**Results: mean nearest-neighbour distance, density of states near the Fermi level and work function of films with (11-20) faces**

This section reports the mean nearest-neighbour distance, density of states near the Fermi level and work function of 6 films with (11-20) faces. The values were calculated with VASP, using PBE.

```
crystal          crystal structure                    film  mean nearest-neighbour distance (Å)  DOS within 0.2 eV of the Fermi level (states/eV per atom)  work function (eV)
TiS(11-20)                 WC type                   8.2 Å                                2.429                                                        0.9                 3.7
In2SbAs(11-20)                R-3m                   8.3 Å                                2.813                                                        0.6                 4.6
Ti2AlCu3(11-20)                  –  8 Å, Al at the surface                                2.493                                                        0.9                 4.3
PtTeSe(11-20)                 P3m1                   9.8 Å                                2.529                                                        0.4                 5.0
SrCaMg2(11-20)                   –  7 Å, Sr at the surface                                3.326                                                        1.0                 2.3
MoC(11-20)                 WC type                  10.2 Å                                2.139                                                        0.4                 4.2
```

The work functions range from 2.3 eV for SrCaMg2(11-20) to 5.0 eV for PtTeSe(11-20). The densities of states near the Fermi level roughly run against the work functions, with the lower densities of states near the Fermi level found mostly among the crystals of larger work function. Compare In2SbAs(11-20) and MoC(11-20): the work function is larger for In2SbAs(11-20) (4.6 eV against 4.2 eV), whereas the density of states near the Fermi level of In2SbAs(11-20) is higher (0.6 states/eV per atom against 0.4 states/eV per atom). This does not follow the tendency.